### Density and mean nearest-neighbour distance for elemental crystals

The density and mean nearest-neighbour distance of 12 elemental crystals in this table come from r2SCAN+rVV10 calculations in VASP.

| crystal | density (g/cm³) | mean nearest-neighbour distance (Å) |
|---|---|---|
| Se (Pbam) | 5.329 | 2.346 |
| Si (diamond) | 2.329 | 2.352 |
| Se (P3_221) | 4.888 | 2.391 |
| P (Pm-3m) | 3.592 | 2.428 |
| Ge (P6_3/mmc) | 5.334 | 2.445 |
| Fe (bcc) | 7.988 | 2.471 |
| Se (Pmma) | 5.507 | 2.622 |
| Ge (I4_1/amd) | 6.552 | 2.652 |
| Sn (diamond) | 5.648 | 2.830 |
| Au (bcc) | 18.726 | 2.831 |
| Sn (fcc) | 7.319 | 3.365 |
| Th (fcc) | 12.030 | 3.565 |

Of all crystals here, Th has the largest mean nearest-neighbour distance and Se (Pbam) the smallest. Where the mean nearest-neighbour distance is larger, the density is usually higher too. The trend fails for Sn (diamond) against Fe. Mean nearest-neighbour distance: 2.830 Å and 2.471 Å. Density: 5.648 g/cm³ and 7.988 g/cm³. So Sn (diamond) has the larger mean nearest-neighbour distance, yet its density is lower. The mean nearest-neighbour distance barely separates Sn (diamond) from Au (2.830 Å, 2.831 Å). The density does: 5.648 g/cm³ for Sn (diamond), 18.726 g/cm³ for Au.